We calculated the lattice parameter a and density of states near the Fermi level of 11 crystals of space group P-6 that contain germanium using PBE as implemented in GPAW 26.7.0, and the results are collected in the following table.

```
crystal      a (Å)  DOS within 0.2 eV of the Fermi level (states/eV per atom)
Pd3Pt3Si2Ge  6.563                                                      0.207
Pt6SiGe2     6.715                                                      0.211
Pd6Si2Ge     6.624                                                      0.221
Pd6SiGe2     6.680                                                      0.225
Ni3Pt3Si2Ge  6.280                                                      0.260
Ni3Pd3Si2Ge  6.231                                                      0.262
Ti3Co3SiGe2  6.114                                                      0.767
Ti3Co3Si2Ge  6.097                                                      0.788
Ru6SiGe2     6.204                                                      0.850
Co3Pd3Si2Ge  6.137                                                      0.891
Co3W3Si2Ge   6.073                                                      1.078
```

In general, a higher density of states near the Fermi level goes along with a smaller lattice parameter a in this set. For Pd6SiGe2 and Pd3Pt3Si2Ge the tendency does not hold. With 0.225 states/eV per atom, the density of states near the Fermi level of Pd6SiGe2 is higher than the 0.207 states/eV per atom of Pd3Pt3Si2Ge, yet its lattice parameter a, 6.680 Å, is larger than 6.563 Å.

The 4 crystals that contain cobalt have a mean lattice parameter a of 6.105 Å, while the remaining ones average 6.471 Å. The lattice parameter a ranges from 6.073 Å for Co3W3Si2Ge to 6.715 Å for Pt6SiGe2.